### Crystals of two elements: minimum direct gaps

The 20 crystals of two elements in the table are listed with their minimum direct gaps. These were obtained from calculations with SCAN in GPAW. The geometries come from an earlier relaxation with PBEsol. The mean atomic mass requires no calculation beyond the formula.

\begin{tabular}{lrr}
\hline
crystal & mean atomic mass (u) & minimum direct gap (eV) \\
\hline
SiO2 (I4\_1/amd) & 20.0 & 7.71 \\
SiO2 (I-42d) & 20.0 & 6.40 \\
AlN (wurtzite) & 20.5 & 4.86 \\
ZrO2 (P4\_2/nmc) & 41.1 & 4.78 \\
SiC (wurtzite) & 20.0 & 4.46 \\
La2O3 (P-3m1) & 65.2 & 4.34 \\
AlP (zinc blende) & 29.0 & 3.93 \\
AlH3 (Pnnm) & 7.5 & 3.91 \\
Li2Te (antifluorite) & 47.2 & 3.89 \\
SiC (P6\_3mc) & 20.0 & 3.78 \\
ZnS (P6\_3mc) & 48.7 & 2.73 \\
SnO2 (Imma) & 50.2 & 2.42 \\
SiC (R-3m) & 20.0 & 2.12 \\
Cs2Pt (P6\_3/mmc) & 153.6 & 2.03 \\
ZnSe (wurtzite) & 72.2 & 1.87 \\
ZnTe (wurtzite) & 96.5 & 1.69 \\
InSe (Pnnm) & 96.9 & 1.44 \\
ZnO (wurtzite) & 40.7 & 1.17 \\
PbS (rock salt) & 119.6 & 0.49 \\
GeTe (R3m) & 100.1 & 0.43 \\
\hline
\end{tabular}

Crystals with a higher mean atomic mass mostly have a smaller minimum direct gap. Compare La2O3 with SiC (R-3m): the mean atomic mass is 65.2 u and 20.0 u, so La2O3 has the higher mean atomic mass. The minimum direct gap of La2O3 (4.34 eV) is nevertheless larger than that of SiC (R-3m) (2.12 eV). Mean minimum direct gap: 4.89 eV for the 5 crystals that contain silicon, 2.67 eV for the rest. Compare ZrO2 and ZnO: mean atomic mass 41.1 u and 40.7 u, minimum direct gap 4.78 eV and 1.17 eV. The first pair is close, the second is not. The largest minimum direct gap belongs to SiO2 (I4_1/amd) (7.71 eV), the smallest minimum direct gap to GeTe (0.43 eV).